The Young's moduli tabulated here were calculated for 6 crystals of 5 elements. The calculations used PBEsol and were run in VASP 6.6.1. The column for mean atomic mass follows from each formula alone and is independent of the calculations.

\begin{tabular}{lrrr}
\hline
crystal & structure & mean atomic mass (u) & Young's modulus (GPa) \\
\hline
Ti2Al2RhIrRu2 & I4mm & 81 & 294 \\
BaSr2Al3Si3H3 & R3 & 40 & 101 \\
AlGaIn2As2P2 & Pm & 67 & 89 \\
Rb2LuYMg8Sb8 & C2/m & 80 & 64 \\
Mg2ZnHgTe3Se & Pm & 97 & 39 \\
Na2HgSnSe3S & Cm & 79 & 21 \\
\hline
\end{tabular}

No clear relationship between the Young's modulus and the mean atomic mass emerges from this table. Averaged over the 3 crystals that contain aluminium, the Young's modulus is 161 GPa. For the remaining crystals the average is 41 GPa.